# Crystals of space group I4/mmm compared by density and formation energy

This table brings together 19 crystals of space group I4/mmm and their density and formation energy. The numbers come from PBEsol calculations run in GPAW.

| crystal | density (g/cm³) | formation energy (eV/atom) |
|---|---|---|
| BaCu2As2 | 6.893 | -0.53 |
| LaRu2P2 | 7.832 | -1.08 |
| HfAl8Co4 | 5.968 | -0.50 |
| ZrGa3 | 7.378 | -0.56 |
| VAl3 | 3.779 | -0.28 |
| Sr2Ca2AsPBr2 | 3.876 | -1.53 |
| MnP4 | 4.146 | 0.10 |
| Li3Ag | 3.266 | -0.13 |
| Be12Co | 2.649 | -0.03 |
| TiAu2 | 14.737 | -0.48 |
| TiPd2 | 9.663 | -0.64 |
| Al6Cu2Ru | 4.464 | -0.21 |
| TaGa2Ni | 10.856 | -0.02 |
| KGa2In2 | 5.479 | -0.16 |
| LaNi2Si2 | 6.516 | -0.82 |
| Sr2Bi | 5.612 | -0.80 |
| TaNiSi2 | 9.228 | -0.26 |
| SrAl4 | 2.971 | -0.22 |
| Ba2NiI2Cl4 | 3.934 | -1.69 |

For these crystals, the density and the formation energy appear to vary independently of each other. The formation energy ranges from -1.69 eV/atom for Ba2NiI2Cl4 up to 0.10 eV/atom for MnP4.